Let us work through a set of 10 crystals of three elements. Their shear modulus, density of states near the Fermi level, elastic constant C11 and band gap were calculated with Quantum ESPRESSO 7.5 at the PBEsol level and are listed below.

| crystal | structure | shear modulus (GPa) | DOS within 0.2 eV of the Fermi level (states/eV per atom) | C11 (GPa) | band gap (eV) |
|---|---|---|---|---|---|
| NbCoSb | half-Heusler | 66.8 | 1.52 | 293.23 | 0.00 |
| CaPd2Ge2 | I4/mmm | 29.5 | 0.51 | 141.58 | 0.00 |
| TiMoN2 | P4/mmm | 137.0 | 0.56 | 493.54 | 0.00 |
| SrCd2Si2 | I4/mmm | 28.2 | 0.30 | 100.80 | 0.00 |
| InPt5P | P4/mmm | 67.8 | 0.18 | 307.19 | 0.00 |
| SrFeO2 | P4/mmm | 78.5 | 0.46 | 250.61 | 0.00 |
| InAgSe2 | R-3m | 19.6 | 0.34 | 112.94 | 0.00 |
| TiVAs | P4/nmm | 75.6 | 0.65 | 196.69 | 0.00 |
| HfTi3N4 | Pm-3m | 191.1 | 0.41 | 652.37 | 0.00 |
| MgHf3N4 | Pm-3m | 193.0 | 0.15 | 576.18 | 0.00 |

If we sort by shear modulus, MgHf3N4 comes out on top with 193.0 GPa and InAgSe2 ends up last with 19.6 GPa. Now compare shear modulus with elastic constant C11. On the whole, the crystals with a higher shear modulus are also the ones whose elastic constant C11 is higher.

A departure from this is found for SrFeO2 and InPt5P. Although the shear modulus of SrFeO2 is higher (78.5 GPa versus 67.8 GPa), its elastic constant C11 is lower (250.61 GPa versus 307.19 GPa). Here is one more exception to the tendency. Compare TiVAs (shear modulus: 75.6 GPa, elastic constant C11: 196.69 GPa) with NbCoSb (shear modulus: 66.8 GPa, elastic constant C11: 293.23 GPa). Of the two, TiVAs has the higher shear modulus, but its elastic constant C11 is lower. The mean shear modulus is 173.7 GPa for the 3 crystals that contain nitrogen and 52.3 GPa for those that do not.